## Values of work function and density of states near the Fermi level for a set of films with (11-20) faces

Here we have 10 films with (11-20) faces. For each one the table gives the work function and density of states near the Fermi level. These are calculated values, from PBE runs in CP2K. A note on structures. These were relaxed with PBEsol before the calculations here.

| crystal | crystal structure | film | work function (eV) | DOS within 0.2 eV of the Fermi level (states/eV per atom) |
|---|---|---|---|---|
| Y(11-20) | hcp | 7.2 Å | 2.9 | 1.78 |
| TaVC(11-20) | P3m1 | 6.0 Å | 3.6 | 0.98 |
| Ta2C(11-20) | CdI2 type | 6.2 Å | 3.7 | 0.94 |
| TiWC(11-20) | P3m1 | 4.5 Å | 3.6 | 0.75 |
| WMoC(11-20) | P3m1 | 7.6 Å | 4.1 | 0.70 |
| TiB2(11-20) | P6/mmm | 7.5 Å | 4.6 | 0.45 |
| WSiC2(11-20) | P3m1 | 4.6 Å | 4.5 | 0.42 |
| CoAgSi4(11-20) | R-3m | 7.6 Å | 4.8 | 0.30 |
| SiGeC(11-20) | P3m1 | 9.9 Å | 4.2 | 0.25 |
| Ga2CuSiN4(11-20) | P-6m2 | 8.0 Å | 5.1 | 0.21 |

- In this set, Y(11-20) has the highest density of states near the Fermi level: 1.78 states/eV per atom. Ga2CuSiN4(11-20) lies at the other end, with 0.21 states/eV per atom.
- The work function and the density of states near the Fermi level tend to move in opposite directions in this table. A crystal with a larger work function will most often have a lower density of states near the Fermi level. A few may break the pattern.
- Not every pair follows the trend. For TiB2(11-20) the work function is 4.6 eV and the density of states near the Fermi level is 0.45 states/eV per atom. For SiGeC(11-20) they are 4.2 eV and 0.25 states/eV per atom. So TiB2(11-20) has the larger work function, but its density of states near the Fermi level is higher.
- In this table, 4 crystals contain silicon. Their mean density of states near the Fermi level is 0.29 states/eV per atom. The remaining crystals average 0.93 states/eV per atom.